## Crystals that contain magnesium: band gaps

Using r2SCAN in VASP 6.6.1, the band gaps were calculated for 15 crystals that contain magnesium, and the results are tabulated below. Mean atomic masses are taken from the formulae, not from the calculations.

| crystal | structure | band gap (eV) | mean atomic mass (u) |
|---|---|---|---|
| MgScB4 | Immm | 0.00 | 18.8 |
| MgAl2O4 | spinel | 6.23 | 20.3 |
| MgTiO3 | Cm | 2.96 | 24.0 |
| MgAl3 | Cmmm | 0.00 | 26.3 |
| MgCuO3 | R-3 | 0.00 | 27.2 |
| MgZnO2 | P-3m1 | 2.60 | 30.4 |
| MgSi2SnN4 | Cm | 1.23 | 31.9 |
| MgGa2O4 | I4/mmm | 0.00 | 32.5 |
| MgZrO3 | P4mm | 2.85 | 32.7 |
| MgZrN2 | R-3m | 1.44 | 35.9 |
| MgGeSnO5 | Amm2 | 2.58 | 37.0 |
| MgZnS2 | R3m | 3.04 | 38.5 |
| Mg3Sb2P4 | P-43m | 0.00 | 48.9 |
| MgSn | R-3m | 0.00 | 71.5 |
| Mg5ZnTe6 | P-31m | 0.28 | 79.4 |

The band gap does not follow the mean atomic mass in any clear way here. Of the entries, 7 contain oxygen. Their mean band gap is 2.46 eV, compared with 0.75 eV for the others. A similar mean atomic mass does not mean a similar band gap. For MgGa2O4 and MgZrO3 the mean atomic mass is 32.5 u and 32.7 u, but the band gap is 0.00 eV and 2.85 eV.